The 7 films with (100) faces that contain oxygen in the table below are compared by their minimum direct gap, surface energy and electron affinity. Every entry is a calculated value, obtained with PBEsol as implemented in ABINIT 10.8.3.

| crystal | crystal structure | film | minimum direct gap (eV) | surface energy (J/m²) | electron affinity (eV) |
|---|---|---|---|---|---|
| SiGeO4(100) | P2_1 | 4.4 Å | 4.33 | 0.47 | 4.1 |
| AlPO4(100) | I-4 | 7.6 Å | 3.74 | 1.12 | 4.7 |
| Sc2O3(100) | C2/m | 10.8 Å | 3.49 | 1.22 | 2.5 |
| ScGaO3(100) | C2/m | 18.8 Å | 3.52 | 0.62 | 3.0 |
| AlGaO3(100) | C2/m | 17.7 Å | 3.30 | 0.57 | 3.9 |
| Ga2O3(100) | C2/m | 11.9 Å | 2.25 | 0.60 | 4.9 |
| HfTiO4(100) | C2 | 9.7 Å | 3.06 | 1.04 | 4.6 |

Of all the entries, Sc2O3(100) shows the highest surface energy and SiGeO4(100) the lowest: 1.22 J/m² against 0.47 J/m². Knowing the electron affinity of one of these crystals says little about its surface energy. Those 3 crystals that contain gallium average 0.60 J/m² in surface energy, while the remaining ones average 0.96 J/m².